Below are 12 films with (11-20) faces that contain phosphorus with their electron affinity, ionisation energy and minimum direct gap. The values come from calculations with PBE+D3, run in CP2K. Relaxation of the structures was done earlier, with PBE.

\begin{tabular}{lrrrrr}
\hline
crystal & crystal structure & film & electron affinity (eV) & ionisation energy (eV) & minimum direct gap (eV) \\
\hline
In2PN(11-20) & P3m1 & 5.8 Å & 4.70 & 5.26 & 0.64 \\
GaInSbP(11-20) & R3m & 6.4 Å & 4.69 & 4.92 & 0.33 \\
GaP(11-20) & wurtzite & 5.8 Å & 4.50 & 5.67 & 1.53 \\
Mg2PBr(11-20) & R3m & 12.7 Å & 4.48 & 5.37 & 0.92 \\
CdSnSbP(11-20) & R3m & 8.7 Å & 4.42 & 4.96 & 0.66 \\
Al5As4P(11-20) & R3m & 8.0 Å & 4.11 & 5.35 & 1.48 \\
Ga5SbAs2P2(11-20) & R3m & 8.1 Å & 3.95 & 4.96 & 1.23 \\
Al4AsP3(11-20) & R3m & 3.9 Å & 3.92 & 6.16 & 2.28 \\
Al2Ga3As3P2(11-20) & R3m & 4.0 Å & 3.75 & 5.61 & 1.97 \\
Ga2AsP(11-20) & R3m & 4.0 Å & 3.71 & 5.48 & 1.94 \\
In3Sb2P(11-20) & P3m1 & 4.5 Å & 3.67 & 4.98 & 1.52 \\
Li3P(11-20) & P6\_3/mmc & 6.3 Å & 3.27 & 4.19 & 0.92 \\
\hline
\end{tabular}

Crystals with a higher ionisation energy mostly have a larger minimum direct gap. One exception is Mg2PBr(11-20). It has a higher ionisation energy than In3Sb2P(11-20) (5.37 eV against 4.98 eV), but a smaller minimum direct gap (0.92 eV against 1.52 eV). In2PN(11-20) and Ga5SbAs2P2(11-20) are another exception. In2PN(11-20) has the higher ionisation energy (5.26 eV against 4.96 eV), but its minimum direct gap is smaller: 0.64 eV against 1.23 eV.